Lattice parameter a, bulk modulus and shear modulus calculated for crystals of the NiAs type that contain arsenic

Using UPET, we computed the lattice parameter a, bulk modulus and shear modulus of 6 crystals of the NiAs type that contain arsenic at the PET-OMat-S level. The results are listed in the table.

```json
[
  {"crystal": "GaAs", "a (Å)": 3.71, "bulk modulus (GPa)": 74, "shear modulus (GPa)": 11.6},
  {"crystal": "TaAs", "a (Å)": 3.38, "bulk modulus (GPa)": 166, "shear modulus (GPa)": 100.5},
  {"crystal": "PtAs", "a (Å)": 3.90, "bulk modulus (GPa)": 140, "shear modulus (GPa)": 16.2},
  {"crystal": "InAs", "a (Å)": 3.99, "bulk modulus (GPa)": 55, "shear modulus (GPa)": 10.1},
  {"crystal": "MoAs", "a (Å)": 3.32, "bulk modulus (GPa)": 170, "shear modulus (GPa)": 96.4},
  {"crystal": "TiAs", "a (Å)": 3.64, "bulk modulus (GPa)": 112, "shear modulus (GPa)": 53.6}
]
```

The shear modulus and the bulk modulus are positively correlated: where the shear modulus is higher, the bulk modulus is usually higher too. This trend is not without exceptions. TaAs has a higher shear modulus than MoAs (100.5 GPa against 96.4 GPa), yet its bulk modulus is lower (166 GPa against 170 GPa). Values of the bulk modulus span the interval between 55 GPa, found for InAs, and 170 GPa, found for MoAs.